# Elastic constant C33, transverse speed of sound and longitudinal speed of sound in crystals of three elements

We calculated the elastic constant C33, transverse speed of sound and longitudinal speed of sound of 10 crystals of three elements. The method was MACE-MPA-0. The program was MACE 0.3.16. The results are collected in the table below.

| crystal | structure | C33 (GPa) | transverse speed of sound (km/s) | longitudinal speed of sound (km/s) |
|---|---|---|---|---|
| InAuSb2 | P-4m2 | 47.87 | 1.03 | 2.7 |
| RbPt2S3 | R-3m | 26.31 | 1.44 | 2.7 |
| NdAuPb | P6_3mc | 72.74 | 1.72 | 3.1 |
| MgTeO | R3 | 60.30 | 1.44 | 3.6 |
| Mg3Te2S | I-4m2 | 54.94 | 2.12 | 4.4 |
| CdSnN2 | R3m | 211.22 | 2.38 | 5.1 |
| Ga3AsP2 | I-4m2 | 116.72 | 3.08 | 5.5 |
| Zr6FeS2 | P-62m | 239.50 | 2.83 | 5.8 |
| Al4CuRh | P4/mmm | 240.98 | 3.42 | 6.3 |
| MgGeN2 | R3m | 277.65 | 3.93 | 7.1 |

There is a tendency in the table. Crystals with a higher longitudinal speed of sound generally show a higher transverse speed of sound. It holds for most crystals, but not necessarily for all. Be careful with this trend. For MgTeO, the longitudinal speed of sound is 3.6 km/s and the transverse speed of sound is 1.44 km/s. For NdAuPb, the longitudinal speed of sound is 3.1 km/s and the transverse speed of sound is 1.72 km/s. Here the higher longitudinal speed of sound comes with a transverse speed of sound that is lower.